**Surface energy and mean nearest-neighbour distance across films that contain carbon**

The table below lists the calculated surface energy and mean nearest-neighbour distance of 12 films that contain carbon. All values were obtained with PBE in the unnamed plane-wave code.

```
crystal	crystal structure	film	surface energy (J/m²)	mean nearest-neighbour distance (Å)
Si3Ge4Sn2C(010)	Cm	7.8 Å	0.612	2.264
GeSn4C3(11-20)	P3m1	3.8 Å	0.657	2.142
Si4Ge2SnC3(11-20)	R3m	5.3 Å	0.754	2.025
Si5GeC2(010)	Cm	10.6 Å	0.871	1.908
Ga2CO(11-20)	P3m1	8.3 Å	1.037	1.945
GeC(11-20)	R-3m	6.5 Å	1.293	1.720
Hf2InC(10-10)	P6_3/mmc	14.4 Å	2.352	2.461
Ti3NbAl2C2(11-20)	P3m1	6.1 Å	2.442	2.218
ScNbC2(11-20)	R-3m	6.4 Å	2.767	2.091
ZrHfCN(11-20)	R3m	6.5 Å	3.026	2.145
Hf2CN(010)	C2/m	8.1 Å	3.150	2.199
MoC(11-20)	WC type	7.3 Å	3.326	2.116
```

The surface energy does not appear to follow the mean nearest-neighbour distance in any recognisable way here. GeSn4C3(11-20) and MoC(11-20) have nearly the same mean nearest-neighbour distance, 2.142 Å and 2.116 Å, but clearly different surface energies: 0.657 J/m² and 3.326 J/m².